Table of defect formation energy and maximum shift of a host atom for point defects in crystals that contain tantalum

The table below lists 11 point defects in crystals that contain tantalum with their defect formation energy and maximum shift of a host atom, all calculated with SevenNet-l3i5 in SevenNet 0.13.0.

\begin{tabular}{lrrrr}
\hline
crystal & crystal structure & defect & defect formation energy (eV) & max. shift of a host atom (Å) \\
\hline
Ta4Nb4CN3 & P3m1 & C interstitial, cell of 49 atoms & -1.69 & 2.45 \\
TaNbW2 & P2/m & Nb-on-W antisite, cell of 32 atoms & -0.02 & 0.03 \\
TaBiSN2 & P-6m2 & N vacancy (4-fold site), cell of 29 atoms & 0.14 & 0.23 \\
TaNbCo4 & F-43m & Co-on-Ta antisite, cell of 24 atoms & 0.67 & 0.23 \\
TaNbAl6 & P4/mmm & Al vacancy (next to 8 Al and 4 Ta), cell of 31 atoms & 1.87 & 0.03 \\
TaSi3C4 & P3m1 & C vacancy (site 2 of 4), cell of 31 atoms & 2.00 & 0.36 \\
Hf5TaCN5 & P3m1 & N vacancy (site 1 of 5), cell of 35 atoms & 2.05 & 0.05 \\
TaNb3Se8 & P2/m & Se vacancy (site 2 of 4), cell of 23 atoms & 2.50 & 0.40 \\
TaWMo2N4 & P3m1 & C interstitial, cell of 33 atoms & 3.03 & 0.75 \\
Ta3CN2 & Pmm2 & Ta vacancy (site 3 of 4), cell of 23 atoms & 4.38 & 0.15 \\
NaLiTaNbO6 & R3 & Li vacancy, cell of 39 atoms & 4.57 & 0.19 \\
\hline
\end{tabular}

The defect formation energy does not follow the maximum shift of a host atom in any clear way across this table.

Here the defects carry no charge, and any atom added or removed is exchanged with its pure element.